The data set covers 9 crystals that contain nitrogen. Their formation energy, volume per atom and minimum direct gap are computed values, from PBE calculations run in VASP.

| crystal | structure | formation energy (eV/atom) | volume per atom (Å³) | minimum direct gap (eV) |
|---|---|---|---|---|
| HfSiN2O | P2_1 | -1.8281 | 15.85 | 3.726 |
| LuVN2F2 | P-4m2 | -1.8796 | 11.72 | 0.486 |
| Sc4AlIn2N7 | Imm2 | -1.0863 | 11.59 | 1.127 |
| Ga3In2N5 | R-3m | 0.1850 | 11.06 | 0.698 |
| Al5Ga3N8 | P-4 | -1.0423 | 11.06 | 3.007 |
| InAlN2 | P4/mmm | -0.1715 | 11.03 | 2.116 |
| Sc5Al2N7 | C2/m | -1.6374 | 10.74 | 1.212 |
| Sc2AlGa3N6 | P2/m | -0.7592 | 10.22 | 1.186 |
| AlGaBN3 | C222_1 | -0.8379 | 9.17 | 3.464 |

There is no discernible trend connecting volume per atom with minimum direct gap in this set. Although their volume per atom is almost identical, 11.06 Å³ for Ga3In2N5 and 11.03 Å³ for InAlN2, the two differ markedly in minimum direct gap: 0.698 eV against 2.116 eV. The 3 crystals that contain scandium have a mean minimum direct gap of 1.175 eV. For the remaining entries the mean is 2.249 eV. Of the crystals listed, LuVN2F2 has the smallest minimum direct gap (0.486 eV) and HfSiN2O the largest (3.726 eV).